# Table of density and volume per atom for crystals that contain lanthanum

All values in the table were calculated with SevenNet-0 using SevenNet. They cover the density and volume per atom of 7 crystals that contain lanthanum.

\begin{tabular}{lrr}
\hline
crystal & density (g/cm³) & volume per atom (Å³) \\
\hline
LaSbTe (P4/nmm) & 6.799 & 31.6 \\
LaScHf2O7 (C2) & 6.075 & 16.2 \\
LaYO3 (R-3c) & 5.782 & 15.8 \\
LaH2 (fluorite) & 5.193 & 15.0 \\
LaScO3 (Pnma) & 5.672 & 13.6 \\
CsLaTi2O6 (P4/mmm) & 6.003 & 12.8 \\
KLaTi2O6 (I-42m) & 5.046 & 12.2 \\
\hline
\end{tabular}

LaSbTe marks the upper end of the volume per atom range with 31.6 Å³, and KLaTi2O6 the lower end with 12.2 Å³. The volume per atom follows the density in most cases: a higher density, a larger volume per atom. The trend does not hold for CsLaTi2O6 compared with LaH2. With a density of 6.003 g/cm³ against 5.193 g/cm³, CsLaTi2O6 still has the smaller volume per atom, 12.8 Å³ against 15.0 Å³. To get g/cm³, divide the mean atomic mass (u) by the volume per atom (Å³) and multiply by 1.6605.